Calculated refractive index at 589 nm, extinction coefficient at 589 nm and mean nearest-neighbour distance of crystals of two elements

Here are the refractive index at 589 nm, extinction coefficient at 589 nm and mean nearest-neighbour distance of 10 crystals of two elements, as obtained from SCAN calculations with VASP 6.6.1.

| crystal | structure | refractive index at 589 nm | extinction coefficient at 589 nm | mean nearest-neighbour distance (Å) |
|---|---|---|---|---|
| Mg2Si | antifluorite | 4.943 | 0.03 | 2.73 |
| RuSi2 | P4/mmm | 3.385 | 1.17 | 2.37 |
| FeSi2 | P4/mmm | 4.162 | 2.01 | 2.33 |
| WSi2 | P6_222 | 5.982 | 2.02 | 2.55 |
| TaP | I4_1md | 4.186 | 2.29 | 2.51 |
| TaAg | CsCl type | 2.639 | 3.15 | 2.82 |
| ZrN | rock salt | 0.169 | 3.33 | 2.29 |
| TaAg3 | P4/mmm | 2.845 | 3.59 | 2.75 |
| VN | rock salt | 0.754 | 3.93 | 2.05 |
| Ta7Ag | Im-3m | 2.776 | 4.15 | 2.82 |

- There is a tendency for the refractive index at 589 nm to be lower where the extinction coefficient at 589 nm is higher.
- An exception to this is Ta7Ag compared with ZrN. Its extinction coefficient at 589 nm is higher (4.15 against 3.33), and still its refractive index at 589 nm (2.776) is higher than that of ZrN (0.169).
- WSi2 and RuSi2 are another exception: WSi2 has the higher extinction coefficient at 589 nm (2.02 against 1.17), yet its refractive index at 589 nm is higher, at 5.982 compared with 3.385 for RuSi2.
- Of all entries, WSi2 has the highest refractive index at 589 nm (5.982), while the refractive index at 589 nm of ZrN is lowest (0.169).
- The 4 crystals that contain silicon have a mean refractive index at 589 nm of 4.618, against 2.228 for the rest.